For 9 chlorine-doped crystals that contain oxygen, we calculated the change in volume per atom and distance to the site's neighbours with PET-OMat-S in UPET, and the results are gathered in the table below.

| crystal | crystal structure | defect | change in volume (%) | mean distance to neighbours (Å) |
|---|---|---|---|---|
| SrCu2O2 | I4_1/amd | Cl-doped, cell of 30 atoms | 4.3 | 2.2520 |
| Ba3TiTa2O9 | P-3m1 | Cl-doped, cell of 45 atoms | 2.9 | 2.4371 |
| In2Ge2O7 | C2/m | Cl-doped, cell of 33 atoms | 2.7 | 2.2202 |
| VAg3O4 | C2/c | Cl-doped, cell of 32 atoms | 3.7 | 2.2900 |
| Al2CuS2O2 | Imma | Cl-doped, cell of 28 atoms | 0.1 | 2.5389 |
| Nb2O5 | C2/c | Cl-doped, cell of 28 atoms | 5.0 | 2.4924 |
| SrTiO3 | P4/mmm | Cl-doped, +1.5% biaxial strain in the (001) plane, cell of 30 atoms | 4.6 | 2.4118 |
| Cu2O | Pn-3m | Cl-doped, cell of 24 atoms | 6.5 | 2.2000 |
| BaSr2Ti3O9 | P-3m1 | Cl-doped, cell of 30 atoms | 4.5 | 2.4446 |

Knowing the change in volume per atom of a crystal here tells us little about its distance to the site's neighbours.